### Films with (100) faces that contain nitrogen: band gap, ionisation energy, surface energy and mean nearest-neighbour distance

The table lists 12 films with (100) faces that contain nitrogen with their band gap, ionisation energy, surface energy and mean nearest-neighbour distance. I calculated all values with PBEsol in VASP.

| crystal | crystal structure | film | band gap (eV) | ionisation energy (eV) | surface energy (J/m²) | mean nearest-neighbour distance (Å) |
|---|---|---|---|---|---|---|
| Sc3Al2N5(100) | C2/m | 17.6 Å | 0.84 | 4.1 | 3.09 | 2.05 |
| Sc2AlN3(100) | C2/m | 9.2 Å | 0.74 | 4.1 | 3.01 | 2.04 |
| YScInN3(100) | C2/m | 14.7 Å | 0.52 | 3.2 | 2.35 | 2.20 |
| YSc4N5(100) | I4/m | 3.6 Å | 1.00 | 3.5 | 1.69 | 2.09 |
| GaNO4(100) | I-4 | 9.1 Å | 3.07 | 7.7 | -0.50 | 1.43 |
| Ga2AsN(100) | Pmn2_1 | 5.4 Å | 0.92 | 5.2 | 0.80 | 2.04 |
| CsCSN(100) | Pnma | 7.9 Å | 4.17 | 5.5 | 0.11 | 1.78 |
| ScInN2(100) | C2/m | 6.9 Å | 1.33 | 4.1 | 1.03 | 2.22 |
| Si2CN4(100) | Aea2 | 13.8 Å | 3.72 | 6.6 | 1.32 | 1.49 |
| AlGa4N5(100) | I-4 | 3.5 Å | 1.04 | 5.3 | 2.77 | 1.89 |
| Hf2N2O(100) | C2/m | 17.7 Å | 1.90 | 4.9 | 1.77 | 2.09 |
| Sc2Al2InN5(100) | C2/m | 13.2 Å | 0.39 | 4.0 | 2.88 | 2.04 |

Of all entries, CsCSN(100) shows the largest band gap, 4.17 eV. At the other end is Sc2Al2InN5(100), with 0.39 eV. Where the ionisation energy is higher, the band gap is usually larger too. I note an exception in Sc2AlN3(100) and YSc4N5(100). The ionisation energy is 4.1 eV for Sc2AlN3(100) and 3.5 eV for YSc4N5(100), and the band gap is 0.74 eV and 1.00 eV, so the band gap of Sc2AlN3(100) is smaller. For the 6 entries that contain scandium, the mean band gap comes to 0.80 eV. For the others it is 2.47 eV.